For 10 crystals of four elements, the elastic constant C12, Young's modulus and maximum zone-centre phonon frequency without LO shift below were calculated with LDA using SIESTA 5.4.2.

```
crystal             C12 (GPa)  Young's modulus (GPa)  max. phonon at Γ, no LO shift (cm⁻¹)
Sr2TiNbO6 (P4/mmm)     157.35                  289.6                                785.51
Ba2TaPO6 (P4/mmm)      107.90                  237.2                                647.28
ZnCdSn2O4 (P4/mmm)     101.96                  112.9                                289.84
BaNiAgP2 (I-4m2)        58.22                   88.6                                344.56
Al2CuAsTe2 (I-4m2)      33.90                   78.5                                373.05
GeSb2Te2S2 (R3m)        32.11                   71.8                                244.04
Zr2BrN2Cl (R3m)         85.71                   71.0                                620.20
LiAl2AgTe4 (I-4)        33.85                   41.1                                344.02
MgSnSeC (R3m)           46.73                   36.8                                648.57
CaAg2GeO4 (I-42m)      109.15                   30.1                                703.96
```

Sr2TiNbO6 has the highest maximum zone-centre phonon frequency without LO shift in the table (785.51 cm⁻¹), GeSb2Te2S2 the lowest maximum zone-centre phonon frequency without LO shift (244.04 cm⁻¹). Where the maximum zone-centre phonon frequency without LO shift is higher, the elastic constant C12 is mostly higher as well. Against this, Al2CuAsTe2 has a higher maximum zone-centre phonon frequency without LO shift than ZnCdSn2O4 (373.05 cm⁻¹ against 289.84 cm⁻¹) but a lower elastic constant C12 (33.90 GPa against 101.96 GPa). Ba2TaPO6 and MgSnSeC are close in maximum zone-centre phonon frequency without LO shift, at 647.28 cm⁻¹ and 648.57 cm⁻¹, yet far apart in elastic constant C12, at 107.90 GPa and 46.73 GPa.